For 9 crystals of two elements, the following table gives the minimum direct gap, density and volume per atom as calculated with rev-vdW-DF2 in CP2K.

| crystal | minimum direct gap (eV) | density (g/cm³) | volume per atom (Å³) |
|---|---|---|---|
| Sb2S3 (R-3m) | 0.17 | 4.58 | 24.629 |
| CuBr (zinc blende) | 0.22 | 5.17 | 23.025 |
| Ta2O5 (Cmcm) | 3.42 | 7.55 | 13.887 |
| SrO (P4/nmm) | 3.07 | 5.06 | 16.997 |
| SnS (P4/nmm) | 0.55 | 4.73 | 26.461 |
| TiO2 (Fd-3m) | 3.21 | 1.80 | 24.627 |
| ZnS (NiAs type) | 1.39 | 4.83 | 16.762 |
| HgS (P3_221) | 1.08 | 7.92 | 24.378 |
| Al2O3 (R-3c) | 5.91 | 3.89 | 8.697 |

Crystals with a larger minimum direct gap tend to have a smaller volume per atom, though the relation is not strict. Compared with CuBr, TiO2 has a larger minimum direct gap, 3.21 eV against 0.22 eV, but a volume per atom that is larger, 24.627 Å³ against 23.025 Å³.